## Calculated surface energy and density of states near the Fermi level for films with (010) faces

This table holds calculated surface energy and density of states near the Fermi level for 10 films with (010) faces. The method is PBE, and the program is CP2K 2026.2.

| crystal | crystal structure | film | surface energy (J/m²) | DOS within 0.2 eV of the Fermi level (states/eV per atom) |
|---|---|---|---|---|
| TaNbN2(010) | Pmc2_1 | 17.2 Å | 0.95 | 0.4 |
| AlPd2(010) | Pnma | 4.1 Å | 1.55 | 0.5 |
| Al3CoNi2(010) | Cmmm | 6.1 Å | 1.62 | 0.5 |
| CoPdSi2(010) | P2_1/m | 8.2 Å | 1.77 | 0.5 |
| W3SiGe5(010) | Fmm2 | 14.1 Å | 1.62 | 0.6 |
| TiIrSi2(010) | Pmc2_1 | 14.0 Å | 1.60 | 0.6 |
| W3Si5Ge(010) | Fmm2 | 6.9 Å | 2.35 | 0.7 |
| ZrHfSi4(010) | Amm2 | 5.5 Å | 2.03 | 0.8 |
| W2Mo(010) | Fmmm | 6.8 Å | 3.26 | 0.9 |
| HfTiSi2(010) | Pmc2_1 | 5.1 Å | 2.37 | 1.1 |

The surface energy ranges from 0.95 J/m² for TaNbN2(010) up to 3.26 J/m² for W2Mo(010). Crystals with a higher density of states near the Fermi level mostly have a higher surface energy too. CoPdSi2(010) and TiIrSi2(010) are one counterexample. The density of states near the Fermi level of TiIrSi2(010) (0.6 states/eV per atom) is higher than that of CoPdSi2(010) (0.5 states/eV per atom), but the surface energy of TiIrSi2(010) (1.60 J/m²) is lower than that of CoPdSi2(010) (1.77 J/m²). Averaged over the 3 crystals that contain tungsten, the surface energy is 2.41 J/m². Over the remaining ones it is 1.70 J/m².